For this exercise we took 8 crystals of space group Imma and calculated their band gaps with PBEsol, using FLEUR MaX-R8.1. The results are in the table. Before these calculations, the crystal structures had been relaxed with r2SCAN. The mean atomic mass in the table was not a result of the calculations. It followed directly from the chemical formula.

| crystal | band gap (eV) | mean atomic mass (u) |
|---|---|---|
| ScAlO3 | 3.48 | 23.99 |
| YAlO3 | 4.29 | 32.78 |
| Ca3SiS | 0.57 | 36.08 |
| LaAlO3 | 3.63 | 42.78 |
| TiMoN | 0.00 | 52.61 |
| TaAlCu | 0.00 | 90.49 |
| LaGa2 | 0.00 | 92.79 |
| BaIn2 | 0.00 | 122.32 |

For the series ScAlO3 3.48 eV, YAlO3 4.29 eV, LaAlO3 3.63 eV, we replaced one element by the next one down its group. The band gap changed direction along the way. When we sorted the crystals by band gap, the mean atomic mass mostly went the other way: where the band gap was larger, the mean atomic mass was usually lower. The trend did not hold for every pair. YAlO3 had the larger band gap (4.29 eV against 3.48 eV), yet its mean atomic mass (32.78 u) was higher than that of ScAlO3 (23.99 u). The 3 crystals that contain oxygen had a mean band gap of 3.80 eV. For the other crystals the mean was 0.11 eV.